I calculated the net spin moments per atom of 13 crystals of space group R3 with r2SCAN in VASP. The results are in the table. Before these calculations, the structures were relaxed with PBE+U, a different method. The mean atomic mass in the table is not a calculated result. It follows from the formula.

<table>
<tr><th>crystal</th><th>net moment per atom (μB)</th><th>mean atomic mass (u)</th></tr>
<tr><td>Fe3NO4F3</td><td>0.000</td><td>27.5</td></tr>
<tr><td>Fe3PO4F3</td><td>0.000</td><td>29.0</td></tr>
<tr><td>V2MnFeO6</td><td>1.267</td><td>30.9</td></tr>
<tr><td>Fe3AsO4F3</td><td>0.000</td><td>33.0</td></tr>
<tr><td>Cd3Co3B4O12</td><td>0.136</td><td>34.1</td></tr>
<tr><td>VInNi2O6</td><td>0.000</td><td>37.9</td></tr>
<tr><td>V6MnPb2O18</td><td>0.185</td><td>39.4</td></tr>
<tr><td>Mn2AlReO6</td><td>0.800</td><td>41.9</td></tr>
<tr><td>InNi2SbO6</td><td>0.000</td><td>45.0</td></tr>
<tr><td>Ni3Hg3B4O12</td><td>0.091</td><td>46.0</td></tr>
<tr><td>Cr2FeBiO6</td><td>0.100</td><td>46.5</td></tr>
<tr><td>Ba6Mn5O15</td><td>0.192</td><td>51.5</td></tr>
<tr><td>VPt3O4F3</td><td>0.000</td><td>68.8</td></tr>
</table>

I see no clear link between the mean atomic mass and the net spin moment per atom here. The 4 crystals that contain manganese have a mean net spin moment per atom of 0.611 μB. For the others the mean is 0.036 μB.